**Density, mean nearest-neighbour distance, bulk modulus and minimum optical phonon frequency for crystals of space group Ama2**

The table lists density, mean nearest-neighbour distance, bulk modulus and minimum optical phonon frequency for 13 crystals of space group Ama2, calculated with MACE-MPA-0 in MACE.

```
crystal    density (g/cm³)  mean nearest-neighbour distance (Å)  bulk modulus (GPa)  min. optical phonon at Γ (cm⁻¹)
SnPb2Te4               6.6                               2.9273               15.31                               15
SnPb2Se4               6.5                               2.7039               22.98                               18
MgCoO2                 3.8                               1.9682              106.77                               38
Ga4Sb2AsP              5.1                               2.4647               56.34                               49
MgCuO2                 4.0                               1.9519              109.65                               50
Al4Sb2AsP              3.7                               2.4628               66.05                               61
MgMn2Ir                9.3                               2.6983              100.43                               66
VCu2Sn                 8.3                               2.5922              107.46                               66
Fe3RuW2               13.7                               2.4775              280.01                               71
NiCu2Sn                9.1                               2.5811              122.84                               77
VMnBe                  5.9                               2.3394              184.01                               78
Mn2FeSn                8.3                               2.5291               81.52                               80
Ni2CuSn                9.3                               2.5554              139.62                               82
```

Of all entries, Fe3RuW2 has the highest bulk modulus (280.01 GPa) and SnPb2Te4 the lowest (15.31 GPa). The minimum optical phonon frequency is mostly higher where the bulk modulus is higher. Against this tendency, the bulk modulus of MgCuO2 exceeds that of Mn2FeSn (109.65 GPa against 81.52 GPa), while its minimum optical phonon frequency is lower: 50 cm⁻¹ against 80 cm⁻¹. Bulk modulus barely separates MgCoO2 from VCu2Sn (106.77 GPa, 107.46 GPa). Minimum optical phonon frequency does: 38 cm⁻¹ against 66 cm⁻¹.